Mean nearest-neighbour distance and surface energy of films with (10-10) faces

This table collects mean nearest-neighbour distance and surface energy for 15 films with (10-10) faces, each calculated with EAM in LAMMPS.

| crystal | crystal structure | film | mean nearest-neighbour distance (Å) | surface energy (J/m²) |
|---|---|---|---|---|
| AlAg(10-10) | R-3m | 5.1 Å | 2.74 | 1.09 |
| Cu5W(10-10) | P6_322 | 11.7 Å | 2.49 | 2.05 |
| CuPt(10-10) | R-3m | 3.9 Å | 2.53 | 2.66 |
| NiPt(10-10) | R-3m | 5.4 Å | 2.51 | 2.56 |
| W2Mo(10-10) | CdI2 type | 7.7 Å | 2.67 | 2.99 |
| Co(10-10) | hcp | 8.6 Å | 2.46 | 2.38 |
| Ni(10-10) | hcp | 6.4 Å | 2.45 | 1.75 |
| WMo2(10-10) | CdI2 type | 15.3 Å | 2.70 | 2.56 |
| Pd(10-10) | P6_3/mmc | 9.5 Å | 2.68 | 1.28 |
| Al2Cu(10-10) | P-3m1 | 9.8 Å | 2.64 | 1.28 |
| TaCo2(10-10) | P6_3/mmc | 4.1 Å | 2.46 | 2.33 |
| Ag(10-10) | P6_3/mmc | 9.9 Å | 2.86 | 0.66 |
| Ru(10-10) | hcp | 11.8 Å | 2.65 | 2.93 |
| CoAg(10-10) | R-3m | 3.9 Å | 2.54 | 1.37 |
| Fe2Ni(10-10) | P-3m1 | 14.0 Å | 2.38 | 1.77 |

Across these crystals, knowing the mean nearest-neighbour distance says little about the surface energy. Split by whether they contain silver, the crystals differ in mean surface energy: 1.04 J/m² for those 3, 2.21 J/m² for the others. Close in mean nearest-neighbour distance, at 2.67 Å and 2.68 Å, the crystals W2Mo(10-10) and Pd(10-10) are far apart in surface energy, at 2.99 J/m² and 1.28 J/m². The surface energy is highest for W2Mo(10-10) and lowest for Ag(10-10), at 2.99 J/m² and 0.66 J/m² respectively.